This record gives calculated band gaps for 7 crystals of space group P2_1/m. The calculations were run in GPAW with PBE+D3(BJ). The crystal structures had been relaxed with PBEsol beforehand. No calculation was needed for the mean atomic mass, which followed from the formula.

```
crystal  mean atomic mass (u)  band gap (eV)
SbSI                       94            1.4
Sn2PbO3                    82            0.2
SrSn2O3                    62            1.2
MgSnO2                     44            1.8
GeSnO4                     43            1.3
Si2GeN4                    26            3.7
NaHO                       13            3.2
```

The upper end of the band gap range was 3.7 eV, for Si2GeN4. The lower end was 0.2 eV, for Sn2PbO3. In most cases, the crystals with the higher mean atomic mass showed the smaller band gap. Against the tendency, SbSI shows a higher mean atomic mass than SrSn2O3 (94 u vs. 62 u), while its band gap is larger (1.4 eV vs. 1.2 eV). The mean band gap was 1.1 eV among the 4 crystals that contain tin and 2.8 eV among the rest.